I ran PBEsol calculations in the unnamed plane-wave code for 12 point defects in crystals that contain lead, and the table gives the maximum gap near the Fermi level and change in volume per atom that came out of them.

```
crystal,crystal structure,defect,max. gap near the Fermi level (eV),change in volume (%)
Ti3PbO8,Cmmm,"Al-doped, cell of 48 atoms",1.054,-2.62
K2Ge2Pb2O7,P-3,"Ba-doped, cell of 39 atoms",2.873,-1.87
WPbO4,I4_1/a,"N-doped, cell of 24 atoms",2.583,-1.78
SrHfTiPbO6,I-4,"Ni-doped, cell of 40 atoms",1.141,-1.41
PbSe,rock salt,3.7% Hf,0.446,-0.85
MgPb5Se4S2,C2/m,"In-doped, cell of 48 atoms",0.406,-0.53
ZrTiPb2O6,P4mm,"V-doped, cell of 40 atoms",1.063,-0.46
Ti3PbO7,P2_1/m,"Sn-doped, cell of 44 atoms",1.487,-0.39
PbTiO3,P4mm,"Ta-doped, cell of 40 atoms",1.910,0.08
ZrTi2Pb3O9,P4mm,"Ga-doped, cell of 30 atoms",0.223,0.64
Mg2Pb4Se3S3,Cm,"Cl-doped, cell of 24 atoms",0.437,0.73
TiSnPb2O6,P4mm,"Y-doped, cell of 40 atoms",2.313,3.63
```

Of all the crystals here, Y-doped TiSnPb2O6 has the largest change in volume per atom (3.63 %), while Al-doped Ti3PbO8 has the smallest (-2.62 %). Knowing the change in volume per atom of a crystal in this table tells me little about its maximum gap near the Fermi level.